Below are mean nearest-neighbour distance and density of 8 crystals that contain nickel. None of the values is measured. They were computed in CP2K with PBE. Mean atomic mass is derived from the formula. It is not an output of the calculations.

| crystal | structure | mean atomic mass (u) | mean nearest-neighbour distance (Å) | density (g/cm³) |
|---|---|---|---|---|
| NiPdPtRu3 | Pmm2 | 111 | 2.5759 | 13.2 |
| Ni2Pt2Si3Ge | Pm | 83 | 2.3740 | 9.7 |
| Ti2NiPtSi2 | P2_1/m | 68 | 2.4238 | 8.0 |
| NiPdSi2 | Pmn2_1 | 55 | 2.3615 | 6.7 |
| Ni2IrSi6 | Immm | 53 | 2.3631 | 6.3 |
| CoNi2IrSi8 | P2/m | 49 | 2.3429 | 5.9 |
| Ni3RuSi8 | C2/m | 42 | 2.3599 | 5.0 |
| FeNiB2 | P2_1/m | 34 | 1.9514 | 7.1 |

Sorting by mean nearest-neighbour distance roughly sorts by mean atomic mass too. The crystals with a larger mean nearest-neighbour distance mostly show a higher mean atomic mass. Ti2NiPtSi2 and Ni2Pt2Si3Ge form an exception. Ti2NiPtSi2 has a larger mean nearest-neighbour distance (2.4238 Å against 2.3740 Å). Its mean atomic mass is lower all the same (68 u against 83 u). Ni2Pt2Si3Ge and Ni3RuSi8 have nearly the same mean nearest-neighbour distance: 2.3740 Å and 2.3599 Å. Their mean atomic masses differ clearly: 83 u and 42 u. The mean nearest-neighbour distance spans from 1.9514 Å for FeNiB2 to 2.5759 Å for NiPdPtRu3.

With PBE, volumes usually exceed measured ones slightly. Densities fall slightly below measured values.